Data set: crystals that contain oxygen and their onset of strong absorption, median optical transition energy and reflectance at 589 nm

The onset of strong absorption, median optical transition energy and reflectance at 589 nm of 7 crystals that contain oxygen are given below. These values come from calculations with mBJ in VASP. All crystal structures had been optimized with r2SCAN before the calculations.

| crystal | onset of absorption above 10 per μm (eV) | median optical transition energy (eV) | reflectance at 589 nm (%) |
|---|---|---|---|
| ZrTiPb2O6 (P4/mmm) | 3.8 | 6.50 | 18.9 |
| Ba2ZrTiO6 (P4/mmm) | 3.7 | 8.11 | 15.3 |
| Ba3PdO4 (I4/mmm) | 3.9 | 7.41 | 15.0 |
| Y2TaNbO8 (P2) | 5.1 | 9.41 | 12.4 |
| TaNbIn2O8 (P2) | 4.8 | 8.86 | 11.9 |
| SrBi2O6 (P-31m) | 3.3 | 7.96 | 11.6 |
| Mg4ZnHgO6 (P-3m1) | 3.1 | 10.24 | 10.9 |

Of all the crystals, ZrTiPb2O6 has the highest reflectance at 589 nm, with 18.9 %. At the other end stands Mg4ZnHgO6, with 10.9 %. Next we compare the median optical transition energy with the reflectance at 589 nm. Crystals with a higher median optical transition energy mostly have a lower reflectance at 589 nm. Y2TaNbO8 and SrBi2O6 run against this tendency. Although Y2TaNbO8 has the higher median optical transition energy (9.41 eV, compared with 7.96 eV for SrBi2O6), its reflectance at 589 nm of 12.4 % is higher than the 11.6 % of SrBi2O6.